### Table of substitution energy and density of states near the Fermi level for point defects in crystals that contain hafnium

The substitution energy and density of states near the Fermi level of 6 point defects in crystals that contain hafnium are collected here. Each value is the result of a calculation with PBE in Quantum ESPRESSO.

| crystal | crystal structure | defect | substitution energy (eV) | DOS within 0.4 eV of the Fermi level (states/eV per atom) |
|---|---|---|---|---|
| HfTiBN | R3m | Na-doped, cell of 28 atoms | 5.074 | 0.3 |
| ZrHfTiN3 | P3m1 | B-doped, cell of 24 atoms | 2.329 | 0.3 |
| ZrHfNbN3 | Imm2 | C-doped, cell of 30 atoms | 1.193 | 0.4 |
| Hf2TiNbN4 | P2/m | Zr-doped, cell of 32 atoms | 0.015 | 0.4 |
| Hf2S | P6_3/mmc | N-doped, cell of 24 atoms | 0.889 | 0.4 |
| HfTiN2 | P4/mmm | C-doped, cell of 32 atoms | 1.312 | 0.4 |

The substitution energy ranges from 0.015 eV for Zr-doped Hf2TiNbN4 to 5.074 eV for Na-doped HfTiBN. Where the density of states near the Fermi level is higher, the substitution energy is mostly lower. The defects carry no charge. Atoms removed or added are exchanged with the pure elements.